The table below lists the surface energy, minimum direct gap and ionisation energy of 10 films that contain titanium, calculated with PBE in CP2K 2026.2.

```
crystal          crystal structure    film  surface energy (J/m²)  minimum direct gap (eV)  ionisation energy (eV)
CaTiTeO2(11-20)               P3m1   3.7 Å                   0.29                    1.670                   4.487
Ti3Se4(0001)                P6_3/m   5.3 Å                   0.72                    0.203                   4.536
ZrTi3O8(100)                  Cmmm   9.9 Å                   0.77                    1.508                   7.416
SrCaTi2O6(100)               I-42m   5.5 Å                   0.78                    3.179                   5.643
Sr2TiSnO6(100)                I4/m   5.7 Å                   0.80                    2.973                   5.439
SrTiO3(100)                 I4/mcm  11.0 Å                   0.92                    2.484                   6.270
ZrHf2TiO8(010)                Cmm2  10.2 Å                   0.99                    1.607                   6.960
Ti2O3(100)                    Pnma   3.9 Å                   1.05                    0.559                   4.682
HfTiO4(001)                   P2/c  10.3 Å                   1.17                    2.154                   6.015
Ti2N2O(010)                 Cmc2_1   9.1 Å                   1.30                    2.041                   4.674
```

The ionisation energy does not follow the minimum direct gap in any clear way here. The 3 crystals that contain strontium have a mean minimum direct gap of 2.879 eV, and the others one of 1.392 eV.